# Crystals of space group Pmc2_1 that contain phosphorus: lattice parameter a and maximum zone-centre phonon frequency without LO shift

Calculations with PET-OMat-S, run in UPET, provide the lattice parameter a and maximum zone-centre phonon frequency without LO shift of the 7 crystals of space group Pmc2_1 that contain phosphorus in the table below.

```
crystal,a (Å),"max. phonon at Γ, no LO shift (cm⁻¹)"
GaAlP2,3.8894,423.85
ScMnNi2P2,3.6294,395.89
AlGaPN,3.5050,543.25
Al2PN,3.4977,642.32
TaNbP2,3.4077,421.83
Mo2AsP,3.2898,373.72
B2PN,2.8880,924.05
```

The lattice parameter a ranges from 2.8880 Å for B2PN to 3.8894 Å for GaAlP2. The data give no clear link between the lattice parameter a and the maximum zone-centre phonon frequency without LO shift. On average, the lattice parameter a is 3.6307 Å for the 3 crystals that contain aluminium and 3.3037 Å for the rest.